This table gives the Fermi velocity and density of states near the Fermi level of 11 crystals of space group P3m1 that contain antimony. The figures were calculated, using PBE within FLEUR. The crystal structures had been relaxed beforehand with a different method, PBEsol. We include the mean atomic mass for comparison, but it is derived from the formula rather than from the calculations.

| crystal | mean Fermi velocity (×10⁵ m/s) | mean atomic mass (u) | DOS within 0.2 eV of the Fermi level (states/eV per atom) |
|---|---|---|---|
| AuPdSnSb | 8.69 | 136.0 | 0.396 |
| InAuPdSb | 8.52 | 135.0 | 0.346 |
| GaAuPdSb | 8.48 | 123.7 | 0.340 |
| AuPdSiSb | 8.36 | 113.3 | 0.397 |
| PdPtBiSb | 7.24 | 158.1 | 0.530 |
| InAuSb2 | 6.47 | 138.8 | 0.530 |
| B2SbN | 4.27 | 39.3 | 0.238 |
| BaSiSb2 | 3.38 | 102.2 | 0.868 |
| SrSiSb2 | 2.61 | 89.8 | 0.892 |
| FeNiSbI | 2.31 | 90.8 | 0.985 |
| FeNiSbBr | 1.77 | 79.1 | 1.266 |

The highest density of states near the Fermi level in the table belongs to FeNiSbBr, at 1.266 states/eV per atom, and the lowest to B2SbN, at 0.238 states/eV per atom. As a general trend, a crystal with a higher Fermi velocity tends to have a lower density of states near the Fermi level. The trend does not hold for AuPdSnSb and B2SbN. Although the Fermi velocity of AuPdSnSb is higher (8.69 ×10⁵ m/s against 4.27 ×10⁵ m/s), its density of states near the Fermi level of 0.396 states/eV per atom is higher than the 0.238 states/eV per atom of B2SbN. The 5 crystals that contain palladium have a mean density of states near the Fermi level of 0.402 states/eV per atom, the others a mean of 0.796 states/eV per atom.

A word of caution: calculations like these cannot establish that every crystal listed can be made, and some exist only on paper.